## Density of states near the Fermi level and work function of sheets that contain tantalum

Below are density of states near the Fermi level and work function of 7 sheets that contain tantalum. All values were calculated with vdW-DF-cx using SIESTA 5.4.2. All geometries come from a prior relaxation with PBE+D3(BJ).

| crystal | form | DOS within 0.2 eV of the Fermi level (states/eV per atom) | work function (eV) |
|---|---|---|---|
| Ta2PdSe6 | 2 layers | 0.136 | 5.26 |
| Hf3TaSe5S3 | single layer | 0.297 | 5.23 |
| TaSnTe4 | 2 layers | 0.328 | 5.08 |
| TaWS4 | 4 layers | 0.411 | 6.05 |
| TaNb2Se6 | 2 layers | 0.518 | 5.28 |
| Ta2WS6 | 2 layers | 0.542 | 6.11 |
| TaS2 | 3 layers | 0.755 | 6.12 |

A larger work function tends to go with a higher density of states near the Fermi level in this set. Counterexample: Ta2PdSe6, work function 5.26 eV, density of states near the Fermi level 0.136 states/eV per atom, against TaSnTe4, work function 5.08 eV, density of states near the Fermi level 0.328 states/eV per atom. The work function is larger for Ta2PdSe6, the density of states near the Fermi level lower. With work functions of 5.26 eV and 5.28 eV, Ta2PdSe6 and TaNb2Se6 are almost equal in work function, while their densities of states near the Fermi level of 0.136 states/eV per atom and 0.518 states/eV per atom differ clearly.